# Crystals of space group R-3 that contain oxygen, calculated Young's modulus, elastic constant C33 and Poisson's ratio

I calculated the Young's modulus, elastic constant C33 and Poisson's ratio for 13 crystals of space group R-3 that contain oxygen with CHGNet 0.3.0, using the chgnet package, and list the results below.

```
crystal    Young's modulus (GPa)  C33 (GPa)  Poisson's ratio
Mn3SO6                    121.73     247.92           0.4023
La2CdNiO6                  89.24     185.00           0.3875
LiNbO3                     47.10      88.05           0.3804
Na2VOsO6                   90.10     195.34           0.3777
In6MoO12                  105.23     190.50           0.3686
Mn3SeO6                   107.51     159.97           0.3587
TiNiO3                    148.05     185.89           0.3322
HfNiO3                    139.76     172.84           0.3290
NaSbO3                     65.82      76.75           0.3217
Na2TaOsO6                 133.23     173.54           0.3086
Ga2O3                     161.57     176.39           0.3022
Al2O3                     243.95     261.70           0.2528
Li2TaSbO6                 187.57     222.09           0.2473
```

As a rule, a higher Young's modulus goes with a lower Poisson's ratio here, with some exceptions. Mn3SO6 and NaSbO3 go against this: Mn3SO6 has the higher Young's modulus of the two (121.73 GPa against 65.82 GPa), yet its Poisson's ratio is higher (0.4023 against 0.3217). I find the largest value of Poisson's ratio for Mn3SO6, 0.4023, and the smallest for Li2TaSbO6, 0.2473.